Calculations with HSE06@PBE, run in GPAW, supply the minimum direct gap, ionisation energy and electron affinity of the 15 films with (010) faces that contain oxygen in the table. Before these calculations, the crystal structures had been relaxed with PBEsol.

```
crystal	crystal structure	film	minimum direct gap (eV)	ionisation energy (eV)	electron affinity (eV)
Ba2LaTaO6(010)	C2/m	9.1 Å	3.59	6.17	2.58
Na2ZnGeO4(010)	C222_1	7.7 Å	3.93	6.20	2.28
SrSnO2(010)	P2_1/m	4.4 Å	3.05	5.12	2.11
NbGaO4(010)	Cmmm	6.7 Å	4.84	8.48	3.64
MgSnO2(010)	P2_1/m	3.6 Å	2.82	5.51	2.68
HfGeO4(010)	P2_1/m	7.8 Å	5.75	8.69	2.94
YNbO4(010)	C2/c	10.9 Å	5.49	8.31	2.87
Li4TaAlO6(010)	Amm2	5.2 Å	5.30	6.42	1.25
TaNO(010)	P2_1/c	5.0 Å	1.73	4.01	2.30
YTaO4(010)	P2/c	10.8 Å	6.17	8.84	2.77
MgZnO2(010)	Cm	6.5 Å	3.88	7.15	3.27
LaNbO4(010)	C2/c	17.1 Å	5.55	8.07	2.52
TaNbO5(010)	P2_1/m	9.6 Å	4.17	7.36	3.29
MgZn3O4(010)	Cm	4.9 Å	3.63	7.28	3.65
ZrHfO4(010)	–	10 Å, O at the surface	5.30	8.24	3.01
```

YTaO4(010) has the largest minimum direct gap in the table, 6.17 eV, and TaNO(010) the smallest, 1.73 eV. The table shows a tendency for the ionisation energy to increase along with the minimum direct gap.

One exception involves LaNbO4(010) and NbGaO4(010). Although LaNbO4(010) has the larger minimum direct gap, with 5.55 eV against 4.84 eV, its ionisation energy of 8.07 eV is lower than that of NbGaO4(010), 8.48 eV. Of the crystals in the table, 3 contain magnesium. Their mean minimum direct gap is 3.44 eV, against 4.57 eV for the remainder.